## Volume per atom, formation energy, Young's modulus and bulk modulus of crystals of space group Cm

The table lists 10 crystals of space group Cm. For each one it gives the volume per atom, formation energy, Young's modulus and bulk modulus. All values were calculated with PBEsol in the unnamed code.

```
crystal	volume per atom (Å³)	formation energy (eV/atom)	Young's modulus (GPa)	bulk modulus (GPa)
ScAl2InO6	10.62	-2.746	116.67	174.2
MgZn3Se4	23.28	-0.790	61.25	59.4
Sc2TiSnO7	13.66	-2.902	116.73	128.5
ZnHg3Te2Se2	29.81	-0.241	43.07	48.0
Al3GaSbAs2P	23.58	-0.330	97.13	68.9
ZrHf2Pb3O9	14.33	-2.557	157.95	136.5
Cd2SeS	26.36	-0.604	44.07	56.3
AlGaIn2P4	22.67	-0.335	100.91	75.7
ZrHf3Si8	15.98	-0.690	244.49	138.0
InCdAgSe3	27.62	-0.425	39.35	52.8
```

The Young's modulus is highest for ZrHf3Si8 (244.49 GPa) and lowest for InCdAgSe3 (39.35 GPa). Crystals with a higher bulk modulus tend to have a higher Young's modulus as well. The trend is not strict. For ScAl2InO6 the bulk modulus is 174.2 GPa, for ZrHf2Pb3O9 it is 136.5 GPa. So ScAl2InO6 has the higher bulk modulus. But the Young's modulus of ScAl2InO6 (116.67 GPa) is lower than that of ZrHf2Pb3O9 (157.95 GPa). The mean Young's modulus is 46.94 GPa for the 4 crystals that contain selenium. It is 138.98 GPa for the remaining crystals. Some of these crystals are known only on paper. These calculations do not tell us which ones can be made.